This table covers 11 crystals that contain zinc. The longitudinal speed of sound, density of states near the Fermi level and band gap shown for each were calculated with r2SCAN, with GPAW as the code.

```
crystal             longitudinal speed of sound (km/s)  DOS within 0.2 eV of the Fermi level (states/eV per atom)  band gap (eV)
HfZn3Ga3 (R-3m)                                    4.5                                                      0.254            0.0
ZnAg (R-3m)                                        3.9                                                      0.269            0.0
LiZn (Fd-3m)                                       4.5                                                      0.292            0.0
NbZn3 (Cu3Au type)                                 5.5                                                      0.328            0.0
Sc2ZnPd (Heusler)                                  5.1                                                      0.592            0.0
ZnRh (CsCl type)                                   5.3                                                      0.601            0.0
ZrZn3 (Cu3Au type)                                 4.9                                                      0.618            0.0
TiZn3 (Cu3Au type)                                 5.0                                                      0.739            0.0
ZnIr (CsCl type)                                   4.7                                                      0.831            0.0
YZn (R-3m)                                         4.2                                                      0.955            0.0
LaZn (CsCl type)                                   3.6                                                      0.997            0.0
```

The highest longitudinal speed of sound in the table belongs to NbZn3 (5.5 km/s), and the lowest to LaZn (3.6 km/s). We see no clear link between the longitudinal speed of sound and the density of states near the Fermi level for these crystals.